Below, 9 point defects in crystals that contain nitrogen with their change in volume per atom, distance to the site's neighbours and density of states near the Fermi level, each value calculated at the PBE level in SIESTA.

| crystal | crystal structure | defect | change in volume (%) | mean distance to neighbours (Å) | DOS within 0.4 eV of the Fermi level (states/eV per atom) |
|---|---|---|---|---|---|
| Cu2NF | P-4m2 | 25% C | −0.787 | 1.8984 | 0.32 |
| ZrTi4N5 | Immm | 20% O | 0.356 | 2.2180 | 0.49 |
| ZrTaCN | R3m | 14.3% Nb, +4.5% biaxial strain in the (0001) plane | 0.029 | 2.3200 | 0.34 |
| AlGaAsN | P3m1 | 25% C | −9.411 | 1.9952 | 0.15 |
| Nb3RuN4 | P3m1 | 16.7% Sn, −0.75% biaxial strain in the (0001) plane | 7.824 | 2.9895 | 0.51 |
| Ca2N | R-3m | 8.33% C | 1.318 | 2.4808 | 0.33 |
| TiN | rock salt | 25% O | 0.462 | 2.1312 | 0.49 |
| GaInAsN | Pmm2 | 12.5% Si, −2% biaxial strain in the (100) plane | −1.435 | 2.4409 | 0.16 |
| Ti2NbCN2 | Immm | 25% P | 9.826 | 2.4140 | 0.33 |

Of all entries, Ti2NbCN2 with 25% P has the largest change in volume per atom, at 9.826 %. AlGaAsN with 25% C has the smallest, at −9.411 %. There is a positive tendency between density of states near the Fermi level and change in volume per atom. Where the density of states near the Fermi level is higher, the change in volume per atom is mostly larger too. The tendency breaks for ZrTi4N5 with 20% O and Ti2NbCN2 with 25% P. Although the density of states near the Fermi level of ZrTi4N5 with 20% O (0.49 states/eV per atom) is higher than that of Ti2NbCN2 with 25% P (0.33 states/eV per atom), the change in volume per atom of ZrTi4N5 with 20% O (0.356 %) is smaller than that of Ti2NbCN2 with 25% P (9.826 %).